**Computed volume per atom, density and formation energy of selected crystals that contain copper**

The following entries cover 19 crystals that contain copper. Their volume per atom, density and formation energy are calculated values, obtained with MACE-MPA-0 in MACE 0.3.16. The mean atomic mass is not a calculated result but follows directly from the formula.

| crystal | structure | volume per atom (Å³) | mean atomic mass (u) | density (g/cm³) | formation energy (eV/atom) |
|---|---|---|---|---|---|
| Mg2InCuS4 | I-42m | 22.561 | 44.4 | 3.3 | −0.95 |
| CoCuSn8 | C222 | 23.488 | 107.2 | 7.6 | −0.02 |
| Y6FeCu3 | P-6 | 23.762 | 78.0 | 5.5 | −0.06 |
| CuRu3 | Pmm2 | 13.377 | 91.7 | 11.4 | 0.22 |
| Cu2Pt | R32 | 13.404 | 107.4 | 13.3 | −0.11 |
| CdCu2SnSeS3 | Cm | 22.621 | 66.7 | 4.9 | −0.41 |
| AlInCu2S4 | P-3m1 | 20.956 | 49.6 | 3.9 | −0.53 |
| Cu4Hg2GeSnTe8 | Amm2 | 30.619 | 116.7 | 6.3 | −0.16 |
| Zn2NiCu | P4/mmm | 12.550 | 63.2 | 8.4 | −0.17 |
| CaCu3Os4O12 | Im-3 | 10.708 | 59.2 | 9.2 | −1.14 |
| Al3Cu2AgO6 | C2/m | 10.724 | 34.3 | 5.3 | −2.16 |
| Al8Co3Ni2Cu3 | Pmm2 | 12.206 | 43.8 | 6.0 | −0.47 |
| Nb2Cu3O8 | P-1 | 12.183 | 38.8 | 5.3 | −1.74 |
| CoCu | I4_1/amd | 11.460 | 61.2 | 8.9 | 0.15 |
| Ni3CuAg2Sn2 | Pm | 15.165 | 86.6 | 9.5 | −0.03 |
| AlCu2Pt | I-4m2 | 13.310 | 87.3 | 10.9 | −0.49 |
| Mn2CoCuSb2 | P-4m2 | 17.731 | 79.3 | 7.4 | −0.07 |
| CuMo | WC type | 14.051 | 79.7 | 9.4 | 0.36 |
| InCu2Sb | Pmma | 19.441 | 90.9 | 7.8 | 0.00 |

There is a general tendency for the mean atomic mass to be higher in crystals with a higher formation energy. Compared with Cu4Hg2GeSnTe8, CoCu has the higher formation energy (0.15 eV/atom against −0.16 eV/atom) and yet the lower mean atomic mass (61.2 u against 116.7 u). Among the entries, 3 crystals contain oxygen. Their mean formation energy is −1.68 eV/atom, while that of the others is −0.17 eV/atom. The formation energy ranges from −2.16 eV/atom for Al3Cu2AgO6 to 0.36 eV/atom for CuMo. These calculations say nothing about whether each crystal can be prepared, and some of them exist only on paper.